This brief collects calculated values of band gap and Debye temperature for 15 crystals that contain sulfur. All calculations were done with PBEsol in the unnamed plane-wave code.

```
crystal      structure  band gap (eV)  elastic Debye temperature (K)
GaCd2AgSe3S         Cm            0.5                          203.5
Zn2Cd2TeS3         R3m            0.0                          221.5
Cd4Te2SeS         P2/m            0.0                          223.4
CdCu2SnSe3S         Cm            0.0                          234.2
Sn3PbSeS3       P4/mmm            0.0                          256.9
MgPb2S3          P-3m1            0.3                          262.6
Zn2GaAgS4        I-42m            1.5                          308.2
ZrHfS4           I-4m2            0.2                          309.6
ZnCu2SiSeS3         Cm            1.0                          355.2
Ta2CS             R-3m            0.0                          403.1
Sc2Ni3S2          R-3m            0.0                          417.3
Sc6As2S           C2/m            0.0                          430.2
Ca2Mg4TeS5        C2/m            1.6                          439.1
Mg6SeS5          P-62m            3.1                          484.4
Ti2NiS4           C2/m            0.0                          511.0
```

Of all entries, GaCd2AgSe3S shows the lowest Debye temperature, 203.5 K, while Ti2NiS4 shows the highest, 511.0 K. No clear trend links the band gap to the Debye temperature in the data shown. Taking only the 4 crystals that contain cadmium, the Debye temperature averages 220.7 K. The remaining crystals average 379.8 K.